## Crystals of space group P4/mmm: effective electron mass, minimum direct gap and density

Calculations with GPAW 26.7.0 at the PBEsol level furnish the effective electron mass, minimum direct gap and density of the 7 crystals of space group P4/mmm collected in the following table.

| crystal | electron mass (mₑ) | minimum direct gap (eV) | density (g/cm³) |
|---|---|---|---|
| K2PdCl4 | 0.97 | 1.5 | 2.756 |
| Ba3Zr2TiO9 | 0.69 | 2.0 | 6.230 |
| TiGe2SnO6 | 0.28 | 1.9 | 5.602 |
| SrHfAl2O6 | 0.56 | 2.7 | 6.902 |
| Y2ScAlO6 | 0.49 | 2.3 | 5.096 |
| RbPbI2Br | 0.15 | 1.1 | 4.545 |
| KSn2BiO6 | 0.35 | 2.6 | 7.294 |

The density ranges from 2.756 g/cm³ for K2PdCl4 to 7.294 g/cm³ for KSn2BiO6. On the whole, crystals with a higher density also have a larger minimum direct gap, though the tendency is not without exceptions. Compare Ba3Zr2TiO9 with Y2ScAlO6: the density is higher for Ba3Zr2TiO9 (6.230 g/cm³, against 5.096 g/cm³), whereas the minimum direct gap is smaller (2.0 eV, against 2.3 eV). These results do not show that all of the crystals can be made. Some of them have so far been described only on paper.